We run UPET with PET-OMat-S on 11 crystals that contain cobalt and report their calculated volume per atom and density in the table. The mean atomic mass does not come from the calculations but follows from the formula.

```
crystal,structure,volume per atom (Å³),mean atomic mass (u),density (g/cm³)
Co2Pt3Rh,P4/mmm,13.889,134,16.061
MnFeCoPt,P4mm,13.227,91,11.449
AlCo2W,P4/mmm,12.743,82,10.708
Co2NiAg,P4/mmm,12.582,71,9.385
FeCoPd2B2,Fmm2,10.577,58,9.138
ScInCo6N2,P4/mmm,11.357,54,7.916
Al2Co5Cu3,Pm,11.809,54,7.583
Co4SiGe7,C2,14.379,64,7.431
V4Co4SiSn3,P-43m,15.487,69,7.360
Al3CoNiRu,P4mm,12.467,50,6.652
Na3In2CoO6,C2/m,11.882,38,5.282
```

Where the mean atomic mass is higher, the density is usually higher too. An exception is V4Co4SiSn3, whose mean atomic mass of 69 u is higher than that of ScInCo6N2 (54 u), while its density, 7.360 g/cm³, is lower than that of ScInCo6N2, 7.916 g/cm³. V4Co4SiSn3 is the less dense of the two although its atoms are heavier. The reason is that they take up more room, with a volume per atom of 15.487 Å³ against 11.357 Å³ for ScInCo6N2. The density reaches its maximum for Co2Pt3Rh (16.061 g/cm³) and its minimum for Na3In2CoO6 (5.282 g/cm³). Such calculations cannot settle whether each crystal here can be made, and a few of them exist only on paper.